## Data set on point defects in crystals that contain gallium, with density of states near the Fermi level and substitution energy

Listed are 11 point defects in crystals that contain gallium with their density of states near the Fermi level and substitution energy, as calculated in the unnamed plane-wave code with PBEsol.

| crystal | crystal structure | defect | DOS within 0.4 eV of the Fermi level (states/eV per atom) | substitution energy (eV) |
|---|---|---|---|---|
| GaMo2C | P6_3/mmc | V-doped, cell of 32 atoms | 0.59 | -0.845 |
| GaIn2Sb3 | P3m1 | Mg-doped, cell of 24 atoms | 0.17 | -0.005 |
| GaInSb2 | Cm | Zn-doped, cell of 32 atoms | 0.39 | 0.165 |
| Ga2Mo2C | P6_3/mmc | Sn-doped, cell of 40 atoms | 0.42 | 0.211 |
| Sc4GaPt3 | R-3m | In-doped, cell of 32 atoms | 0.66 | 0.482 |
| GaCu6Sn | P-6m2 | Hg-doped, cell of 48 atoms | 0.28 | 0.583 |
| Ti10Ga6C | P-31m | Zn-doped, cell of 51 atoms | 0.95 | 1.041 |
| Ta2GaC | P6_3/mmc | W-doped, cell of 32 atoms | 0.36 | 1.133 |
| Ba3Al3Ga2 | P6_3/mmc | K-doped, cell of 32 atoms | 0.48 | 1.327 |
| GaPt5P | P4/mmm | Ag-doped, cell of 28 atoms | 0.36 | 1.764 |
| La3GaO | Pm-3m | S-doped, cell of 35 atoms | 0.71 | 3.275 |

Of the crystals listed, S-doped La3GaO had the highest substitution energy, 3.275 eV, and V-doped GaMo2C the lowest substitution energy, -0.845 eV. The data gave no sign of a clear link between substitution energy and density of states near the Fermi level. The energies listed are for neutral defects, where atoms were exchanged with the pure elements.